# Sheets that contain molybdenum: band gap and mean nearest-neighbour distance

The following table gives the band gap and mean nearest-neighbour distance for 11 sheets that contain molybdenum. Every entry is the result of an r2SCAN+D3(BJ) calculation performed with the unnamed plane-wave code.

```
crystal            form  band gap (eV)  mean nearest-neighbour distance (Å)
WMoTe4         3 layers          1.045                                2.719
MoTeSe         4 layers          0.000                                2.597
TaMo3Se8   single layer          0.000                                2.534
MoTeS          2 layers          0.000                                2.519
W2MoTe3S3  single layer          1.218                                2.515
WMoSe3S        3 layers          0.865                                2.467
MoSeS      single layer          1.679                                2.440
MoS2       single layer          1.762                                2.402
Ta2MoO8    single layer          2.249                                1.806
TaVMoO8    single layer          1.789                                1.752
V2MoO8     single layer          1.588                                1.708
```

No crystal in the table exceeds WMoTe4 in mean nearest-neighbour distance (2.719 Å), and none falls below V2MoO8 (1.708 Å). I find that mean nearest-neighbour distance and band gap tend to move in opposite directions: where the mean nearest-neighbour distance is larger, the band gap is usually smaller. I note an exception in WMoTe4 and MoTeS. Although WMoTe4 has a larger mean nearest-neighbour distance (2.719 Å) than MoTeS (2.519 Å), its band gap of 1.045 eV is larger than the 0.000 eV found for MoTeS. Similar mean nearest-neighbour distances do not imply similar band gaps, as MoTeS and W2MoTe3S3 show: 2.519 Å and 2.515 Å in mean nearest-neighbour distance, but 0.000 eV and 1.218 eV in band gap.